### Computed band gap, surface energy and mean nearest-neighbour distance for films with (010) faces that contain phosphorus

The 13 films with (010) faces that contain phosphorus in the table were treated with r2SCAN in the unnamed code, and their band gap, surface energy and mean nearest-neighbour distance are given as calculated.

| crystal | crystal structure | film | band gap (eV) | surface energy (J/m²) | mean nearest-neighbour distance (Å) |
|---|---|---|---|---|---|
| TaNbP2(010) | Pc | 4.7 Å | 0.00 | 2.11 | 2.48 |
| WP2(010) | C2/m | 4.7 Å | 0.00 | 1.94 | 2.39 |
| TaAsP(010) | C2/m | 6.7 Å | 0.00 | 1.86 | 2.42 |
| CoP2(010) | P2_1/c | 11.1 Å | 0.23 | 1.78 | 2.17 |
| RuPSe(010) | P2_1/c | 5.9 Å | 0.34 | 1.23 | 2.31 |
| AlGa3P2N2(010) | Cm | 5.3 Å | 1.23 | 1.07 | 1.99 |
| ZnP2(010) | Pna2_1 | 5.1 Å | 0.00 | 1.05 | 2.21 |
| Al6As5P(010) | Cm | 6.0 Å | 0.71 | 0.92 | 2.41 |
| AlGa3As2P2(010) | Cm | 9.8 Å | 1.18 | 0.84 | 2.37 |
| Al2Ga2AsP3(010) | Cm | 3.9 Å | 2.33 | 0.73 | 2.30 |
| GaIn2AsP2(010) | Cc | 18.5 Å | 1.32 | 0.69 | 2.44 |
| Ga3Sb2P(010) | Imm2 | 18.7 Å | 0.52 | 0.56 | 2.46 |
| CdPbAsP(010) | Cc | 8.6 Å | 0.66 | 0.53 | 2.59 |

The mean nearest-neighbour distance and the surface energy show no clear relation in this table. No crystal in the table exceeds CdPbAsP(010) in mean nearest-neighbour distance, at 2.59 Å, and none falls below AlGa3P2N2(010), at 1.99 Å. Although the mean nearest-neighbour distance is almost equal for the two crystals (2.42 Å for TaAsP(010), 2.44 Å for GaIn2AsP2(010)), they differ clearly in surface energy (1.86 J/m² against 0.69 J/m²).